## Table of surface energy, mean nearest-neighbour distance and work function for films with (111) faces

Calculations with PBE in SIESTA 5.4.2 yield the surface energy, mean nearest-neighbour distance and work function of 9 films with (111) faces, which the table collects.

| crystal | crystal structure | film | surface energy (J/m²) | mean nearest-neighbour distance (Å) | work function (eV) |
|---|---|---|---|---|---|
| NiCu3(111) | Cu3Au type | 4.1 Å | 1.90 | 2.46 | 4.824 |
| Ru(111) | fcc | 10.9 Å | 2.48 | 2.63 | 4.716 |
| Ir(111) | fcc | 6.7 Å | 2.68 | 2.68 | 4.905 |
| NiAu3(111) | Cu3Au type | 9.2 Å | 1.17 | 2.78 | 5.057 |
| PdPt3(111) | Cu3Au type | 11.4 Å | 1.65 | 2.78 | 5.479 |
| In2Pt(111) | antifluorite | 7.5 Å | 0.75 | 2.81 | 3.920 |
| Al(111) | fcc | 18.7 Å | 0.90 | 2.85 | 3.851 |
| Mg3Sc(111) | Cu3Au type | 5.2 Å | 0.93 | 2.99 | 3.027 |
| In(111) | bcc | 8.8 Å | 0.37 | 3.26 | 3.593 |

In most cases, where the surface energy is higher, the mean nearest-neighbour distance is smaller. Compare Ir(111) and NiCu3(111): the first has the higher surface energy, 2.68 J/m² against 1.90 J/m², but its mean nearest-neighbour distance is larger, 2.68 Å against 2.46 Å. Of the crystals in the table, Ir(111) has the highest surface energy, 2.68 J/m², and In(111) the lowest surface energy, 0.37 J/m².